# Point defects in crystals that contain titanium compared by density of states near the Fermi level, distance to the site's neighbours and change in volume per atom

This memo covers 10 point defects in crystals that contain titanium. Their density of states near the Fermi level, distance to the site's neighbours and change in volume per atom come from r2SCAN calculations run in the unnamed plane-wave code and are given in the table that follows.

```
crystal    crystal structure                      defect  DOS within 0.4 eV of the Fermi level (states/eV per atom)  mean distance to neighbours (Å)  change in volume (%)
Hf2Ti5N7                C2/m                     14.3% C                                                      0.370                             2.14                 0.915
Hf4TiC2N3                R3m  Zr-doped, cell of 30 atoms                                                      0.246                             2.33                 0.339
Zr4HfTiN6                 Cm                    5.56% Se                                                      0.306                             2.48                 3.932
Ti2Si3Ge                  C2  Cu-doped, cell of 36 atoms                                                      0.406                             2.64                -0.148
HfTiSi2               Pmn2_1  As-doped, cell of 32 atoms                                                      0.325                             2.66                 0.388
TiPt3             Cu3Au type  Al-doped, cell of 32 atoms                                                      0.843                             2.76                -0.080
TiVSiGe                 Pmm2                    12.5% In                                                      0.610                             2.82                 2.061
Ti2SbP              P6_3/mmc  Sn-doped, cell of 32 atoms                                                      0.515                             2.84                 0.084
Ti5Sn3              P6_3/mcm  Sb-doped, cell of 32 atoms                                                      0.845                             2.92                -0.066
Ti3AlC                 Pm-3m  Ga-doped, cell of 40 atoms                                                      0.636                             2.93                -0.190
```

Of the crystals listed, Ga-doped Ti3AlC has the largest distance to the site's neighbours (2.93 Å) and Hf2Ti5N7 with 14.3% C has the smallest distance to the site's neighbours (2.14 Å). Sorting by density of states near the Fermi level and by distance to the site's neighbours gives broadly similar orders, since crystals with a higher density of states near the Fermi level tend to have a larger distance to the site's neighbours. A counterexample: Hf2Ti5N7 with 14.3% C (density of states near the Fermi level 0.370 states/eV per atom, distance to the site's neighbours 2.14 Å) and Zr4HfTiN6 with 5.56% Se (density of states near the Fermi level 0.306 states/eV per atom, distance to the site's neighbours 2.48 Å). The density of states near the Fermi level of Hf2Ti5N7 with 14.3% C is higher, yet its distance to the site's neighbours is smaller. Al-doped TiPt3 and Sn-doped Ti2SbP are a further exception. The density of states near the Fermi level is higher for Al-doped TiPt3 (0.843 states/eV per atom) than for Sn-doped Ti2SbP (0.515 states/eV per atom), but the distance to the site's neighbours does not follow, since 2.76 Å for Al-doped TiPt3 is smaller than 2.84 Å for Sn-doped Ti2SbP. The 3 crystals that contain nitrogen have a mean distance to the site's neighbours of 2.32 Å. The others average 2.80 Å.